Computed surface energy, mean nearest-neighbour distance, density of states near the Fermi level and work function for films with (11-20) faces

Each row is one of 10 films with (11-20) faces, and the columns give its surface energy, mean nearest-neighbour distance, density of states near the Fermi level and work function as calculated with AM05 using SIESTA.

```
crystal,crystal structure,film,surface energy (J/m²),mean nearest-neighbour distance (Å),DOS within 0.2 eV of the Fermi level (states/eV per atom),work function (eV)
CaMg(11-20),R-3m,3.7 Å,0.7,3.3797,0.961,1.766
RbLi4La(11-20),P6/mmm,7.8 Å,0.4,3.2039,0.726,1.900
ZrHf(11-20),WC type,4.8 Å,2.0,2.9411,1.349,2.642
SbAs(11-20),R3m,4.0 Å,0.3,2.7268,0.243,4.282
InCu2Sb(11-20),P-6m2,10.5 Å,1.0,2.5795,0.410,4.346
TiRh(11-20),R-3m,7.3 Å,2.2,2.5597,1.165,3.361
NiRu2(11-20),P-3m1,5.3 Å,3.2,2.4571,1.477,4.171
AlCoRh(11-20),P3m1,4.0 Å,2.4,2.4305,1.210,3.984
Na3N(11-20),P6/mmm,8.9 Å,0.3,2.3802,0.291,1.491
Cd2NF(11-20),R-3m,5.2 Å,1.2,2.2620,0.507,4.260
```

In most cases a crystal with a higher surface energy than another also has a higher density of states near the Fermi level. An exception is InCu2Sb(11-20): its surface energy is higher than that of RbLi4La(11-20) (1.0 J/m² against 0.4 J/m²), yet its density of states near the Fermi level is lower (0.410 states/eV per atom against 0.726 states/eV per atom). Cd2NF(11-20) and CaMg(11-20) also break the trend. Of the two, Cd2NF(11-20) has the higher surface energy, 1.2 J/m² compared with 0.7 J/m², yet its density of states near the Fermi level, 0.507 states/eV per atom, is lower than that of CaMg(11-20), 0.961 states/eV per atom.